Table of electron affinity, ionisation energy and band gap for films that contain oxygen

I used GPAW with PBE to calculate the electron affinity, ionisation energy and band gap for 15 films that contain oxygen. The table gives the values I obtained. The crystal structures used here had already been relaxed with LDA.

| crystal | crystal structure | film | electron affinity (eV) | ionisation energy (eV) | band gap (eV) |
|---|---|---|---|---|---|
| SiO2(110) | C222_1 | 4.3 Å | 2.7 | 8.3 | 5.618 |
| CO2(100) | P4_12_12 | 6.0 Å | 3.4 | 8.1 | 4.691 |
| LiNbO3(0001) | – | 9 Å, Li at the surface | 2.6 | 6.6 | 4.077 |
| NaLiNb2O6(0001) | – | 9 Å, Na at the surface | 0.7 | 4.8 | 4.075 |
| ZrTiO4(100) | I-4m2 | 3.9 Å | 3.4 | 7.1 | 3.720 |
| MgO(001) | – | 8 Å, O at the surface | 1.5 | 5.2 | 3.685 |
| LiNb2HO6(0001) | – | 9 Å, H at the surface | 4.4 | 7.9 | 3.445 |
| GeO2(0001) | P3_121 | 11.2 Å | 5.0 | 8.2 | 3.244 |
| KLiNb2O6(0001) | – | 9 Å, K at the surface | 0.5 | 3.3 | 2.802 |
| TiO2(001) | P4_2/mnm | 8.8 Å | 3.8 | 6.3 | 2.446 |
| Mg2ZnCdO4(11-20) | P3m1 | 8.2 Å | 3.9 | 5.6 | 1.647 |
| HfSnO4(100) | Cmmm | 13.4 Å | 6.0 | 7.5 | 1.522 |
| ZnSnO3(001) | C2/m | 17.4 Å | 6.2 | 7.6 | 1.426 |
| Ta2O5(010) | Cmmm | 12.9 Å | 4.6 | 5.5 | 0.983 |
| CdO(110) | zinc blende | 3.5 Å | 4.7 | 5.6 | 0.954 |

- In general I found that a larger band gap goes together with a smaller electron affinity, but not in every case.
- I noticed at least one case that does not fit. With 4.691 eV, the band gap of CO2(100) is larger than the 2.802 eV of KLiNb2O6(0001), but the electron affinity of CO2(100) is larger, at 3.4 eV against 0.5 eV.
- Of all the crystals in the table, SiO2(110) has the largest band gap (5.618 eV) and CdO(110) the smallest (0.954 eV).